## Change in volume per atom and substitution energy across point defects in crystals that contain tellurium

The table lists change in volume per atom and substitution energy for 12 point defects in crystals that contain tellurium. All values were calculated with PET-MAD-S 1.6 in UPET 0.3.1.

| crystal | crystal structure | defect | change in volume (%) | substitution energy (eV) |
|---|---|---|---|---|
| TaTe4 | Cccm | Ti-doped, cell of 30 atoms | 0.28 | −1.25 |
| Mg2BeCd2Te5 | R3m | S-doped, cell of 30 atoms | −2.55 | −0.89 |
| Cu3SbTe4 | I-42m | Zn-doped, cell of 32 atoms | 1.18 | −0.62 |
| TaAu3Te2S2 | Cmm2 | Nb-doped, −0.8% biaxial strain in the (010) plane, cell of 32 atoms | −0.07 | −0.16 |
| Pb2Bi2Te5 | Cm | Sn-doped, cell of 36 atoms | −0.45 | 0.03 |
| Ga3Te4 | I4_1/amd | Sn-doped, cell of 28 atoms | 2.04 | 0.32 |
| LaTe | rock salt | Y-doped, cell of 32 atoms | −0.73 | 0.66 |
| Mg2Zn4Te3S3 | Cm | Ga-doped, cell of 36 atoms | 0.64 | 0.73 |
| ZnHg3Te4 | P-43m | Sb-doped, cell of 32 atoms | −0.16 | 0.99 |
| CdSn2Te2Se | P3m1 | P-doped, cell of 24 atoms | −2.67 | 1.24 |
| SnPb5Te4S2 | Pm | Sb-doped, cell of 24 atoms | −0.81 | 1.43 |
| BaYAgTe3 | Cmcm | Sb-doped, cell of 36 atoms | 0.01 | 1.74 |

The change in volume per atom does not follow the substitution energy in any clear way. At the top for substitution energy stands Sb-doped BaYAgTe3, with 1.74 eV. At the bottom stands Ti-doped TaTe4, with −1.25 eV. The defects are neutral. Their energies are for atoms exchanged with the pure elements.